Crystals that contain aluminium, calculated formation energy, minimum direct gap and maximum zone-centre phonon frequency without LO shift

The table lists the formation energy, minimum direct gap and maximum zone-centre phonon frequency without LO shift of 9 crystals that contain aluminium, calculated with LDA in VASP.

<table>
<tr><th>crystal</th><th>structure</th><th>formation energy (eV/atom)</th><th>minimum direct gap (eV)</th><th>max. phonon at Γ, no LO shift (cm⁻¹)</th></tr>
<tr><td>VAlO4</td><td>Cmcm</td><td>-2.98</td><td>3.1</td><td>995.10</td></tr>
<tr><td>TaAlSn2O6</td><td>P4/mmm</td><td>-2.51</td><td>0.9</td><td>771.66</td></tr>
<tr><td>AlGaIn2O6</td><td>Cm</td><td>-2.27</td><td>2.0</td><td>756.67</td></tr>
<tr><td>La2ScAlO6</td><td>R-3</td><td>-3.85</td><td>4.4</td><td>742.99</td></tr>
<tr><td>ScAlO3</td><td>R32</td><td>-3.64</td><td>4.5</td><td>692.10</td></tr>
<tr><td>Al3In2As3P2</td><td>R3m</td><td>-0.37</td><td>0.9</td><td>432.38</td></tr>
<tr><td>Al2InAs3</td><td>I-4m2</td><td>-0.37</td><td>1.0</td><td>372.43</td></tr>
<tr><td>AlGa3SbAs3</td><td>Pmm2</td><td>-0.26</td><td>0.4</td><td>367.96</td></tr>
<tr><td>Al5InSb6</td><td>P31m</td><td>-0.12</td><td>0.8</td><td>318.87</td></tr>
</table>

On the whole, as formation energy rises, maximum zone-centre phonon frequency without LO shift falls, with some departures. VAlO4 and La2ScAlO6 do not fit. The formation energy is higher for VAlO4 (-2.98 eV/atom against -3.85 eV/atom), while the maximum zone-centre phonon frequency without LO shift of VAlO4 is higher (995.10 cm⁻¹ against 742.99 cm⁻¹). The highest maximum zone-centre phonon frequency without LO shift in the table belongs to VAlO4 (995.10 cm⁻¹), the lowest to Al5InSb6 (318.87 cm⁻¹).